For 7 crystals of space group Im-3 that contain phosphorus the lattice parameter a and density were computed with PBEsol, using VASP 6.6.1, and the results are listed below. The mean atomic mass is listed for reference. It is fixed by the formula rather than computed.

```
crystal   a (Å)  density (g/cm³)  mean atomic mass (u)
PrOs4P12  8.053              8.1                 74.91
LaOs4P12  8.072              8.0                 74.80
YOs4P12   8.046              7.8                 71.85
IrP3      8.014              7.4                 71.29
LaRu4P12  8.029              5.9                 53.82
LaFe4P12  7.743              5.3                 43.18
NiP3      7.738              4.3                 37.90
```

The density is highest for PrOs4P12, with 8.1 g/cm³, and lowest for NiP3, with 4.3 g/cm³. The order by mean atomic mass and the order by density are identical for every crystal in the table. The 3 crystals that contain osmium have a mean density of 8.0 g/cm³, while the rest average 5.7 g/cm³.